Here we have 8 point defects in crystals that contain boron, and for each of them the substitution energy, density of states near the Fermi level and maximum atomic spin moment as calculated with PBEsol. The calculations were run in VASP 6.6.1.

```
crystal	crystal structure	defect	substitution energy (eV)	DOS within 0.4 eV of the Fermi level (states/eV per atom)	max. spin moment of an atom (μB)
Fe2B	I4/mcm	Ru-doped, cell of 24 atoms	0.56	0.873	1.810
MnFe2NiB2	Fmm2	Co-doped, cell of 36 atoms	0.29	0.780	2.140
Mn2AlB2	Cmmm	Co-doped, cell of 25 atoms	0.44	0.576	0.725
Fe2CoNi3B6	Amm2	Cu-doped, cell of 24 atoms	1.30	0.485	1.081
TiCrB4	P6/mmm	Mg-doped, cell of 24 atoms	3.19	0.470	1.107
VBO3	R-3c	Ti-doped, cell of 40 atoms	-1.65	0.429	1.983
MnIrB2P2	P1	S-doped, cell of 36 atoms	-0.74	0.378	2.247
MnB2	P6/mmm	Hf-doped, cell of 24 atoms	-0.81	0.343	2.243
```

Of all the crystals listed, Mg-doped TiCrB4 has the highest substitution energy (3.19 eV) and Ti-doped VBO3 the lowest (-1.65 eV). As a rule, though not a strict one, the crystals with a higher substitution energy are those with a smaller maximum atomic spin moment. One exception is Mg-doped TiCrB4 compared with Co-doped Mn2AlB2. Although the substitution energy of Mg-doped TiCrB4 is higher, at 3.19 eV against 0.44 eV, its maximum atomic spin moment of 1.107 μB is larger than the 0.725 μB of Co-doped Mn2AlB2.